Bulk modulus, Poisson's ratio, shear modulus and mean nearest-neighbour distance in crystals that contain palladium

Calculations with MACE-MPA-0 in MACE 0.3.16 give the bulk modulus, Poisson's ratio, shear modulus and mean nearest-neighbour distance of the 8 crystals that contain palladium shown in the table.

```
crystal       structure  bulk modulus (GPa)  Poisson's ratio  shear modulus (GPa)  mean nearest-neighbour distance (Å)
CuPdIr4          P4/mmm               199.8            0.368                   58                               2.5848
FePd3        Cu3Au type               171.4            0.297                   80                               2.7562
FeNiCuPd           Pmm2               168.9            0.317                   71                               2.5784
Co4Ag3Pd           R-3m               144.9            0.327                   57                               2.7102
Al5CoPd3           Imm2               132.1            0.341                   47                               2.5069
NiCu2Pd3Sn2        Pmmm               127.8            0.337                   47                               2.7268
Pd4Se3O           I-42m                74.9            0.411                   14                               2.2804
AuPdSn8            C222                52.2            0.411                   10                               2.8376
```

- AuPdSn8 has the lowest shear modulus (10 GPa), and FePd3 the highest (80 GPa).
- In most cases the bulk modulus is higher where the shear modulus is higher.
- FePd3 departs from this: its shear modulus is higher than that of CuPdIr4 (80 GPa against 58 GPa), yet its bulk modulus is lower (171.4 GPa against 199.8 GPa).